**Calculated band gap, lattice parameter a and density for crystals of space group Pna2_1 that contain oxygen**

The table below lists the band gap, lattice parameter a and density of 8 crystals of space group Pna2_1 that contain oxygen, all calculated with PBEsol in the unnamed plane-wave code.

| crystal | band gap (eV) | a (Å) | density (g/cm³) |
|---|---|---|---|
| NbSbO4 | 2.62 | 5.55 | 5.7 |
| NaGaO2 | 2.91 | 5.53 | 3.9 |
| LiGaO2 | 3.26 | 5.40 | 4.2 |
| Sc2O3 | 4.22 | 5.38 | 3.8 |
| GaCuO2 | 0.17 | 5.34 | 5.9 |
| SiO2 | 5.69 | 5.09 | 2.2 |
| Ga2O3 | 2.34 | 5.06 | 6.1 |
| Al2O3 | 4.95 | 4.85 | 3.7 |

On the whole, density and band gap move in opposite directions here. Where the density is higher, the band gap is usually smaller. Compare LiGaO2 with NaGaO2. Although LiGaO2 has the higher density, 4.2 g/cm³ against 3.9 g/cm³, its band gap of 3.26 eV is larger than that of NaGaO2, 2.91 eV. The mean density is 5.0 g/cm³ for the 4 crystals that contain gallium and 3.9 g/cm³ for all the others. If you sort by density, Ga2O3 comes out on top with 6.1 g/cm³ and SiO2 at the bottom with 2.2 g/cm³.